The table below lists the density of states near the Fermi level and substitution energy of 18 point defects in crystals that contain aluminium, all calculated with PBEsol in VASP 6.6.1.

```
crystal      crystal structure                      defect  DOS within 0.4 eV of the Fermi level (states/eV per atom)  substitution energy (eV)
Al4CuRh                   I422  Au-doped, cell of 24 atoms                                                      0.390                      1.43
V2AlO4                    Imma  Mn-doped, cell of 28 atoms                                                      0.483                      1.36
Nb3Al5                    Pmmm  In-doped, cell of 32 atoms                                                      0.527                      0.82
Hf8Al3Ge                  P422  In-doped, cell of 24 atoms                                                      0.822                      0.81
Al3In                   I4/mmm  Pb-doped, cell of 32 atoms                                                      0.444                      0.72
Al6GaSbP6                  R3m  In-doped, cell of 42 atoms                                                      0.087                      0.71
AlGaAsN                    R3m  In-doped, cell of 28 atoms                                                      0.173                      0.69
Al10WMo                   P312  Zn-doped, cell of 48 atoms                                                      0.194                      0.37
TiTa3Al2C2                P3m1   B-doped, cell of 32 atoms                                                      0.326                      0.35
Al4PN3                    P3m1  Se-doped, cell of 32 atoms                                                      0.128                      0.34
MgAl2Cu                   Cmcm  Si-doped, cell of 32 atoms                                                      0.263                      0.16
AlCu                      R-3m  Zn-doped, cell of 32 atoms                                                      0.313                      0.16
Al5Ni2                    R-3m  Si-doped, cell of 28 atoms                                                      0.386                      0.12
Ti2NbAl12Mo               Pmmm  Ge-doped, cell of 32 atoms                                                      0.298                     -0.08
AlCuTe2                   R-3m  Zn-doped, cell of 28 atoms                                                      0.355                     -0.46
NbAl2Ru                  I-4m2  Pt-doped, cell of 32 atoms                                                      0.542                     -0.56
BaAl9Fe2                P6/mmm  Co-doped, cell of 24 atoms                                                      0.496                     -0.61
Sc2Al                 P6_3/mmc  Si-doped, cell of 36 atoms                                                      1.131                     -0.73
```

Knowing the substitution energy of a crystal in this table tells us little about its density of states near the Fermi level. The density of states near the Fermi level ranges from 0.087 states/eV per atom for In-doped Al6GaSbP6 up to 1.131 states/eV per atom for Si-doped Sc2Al. The defects are neutral, and their energies are for atoms exchanged with the pure elements.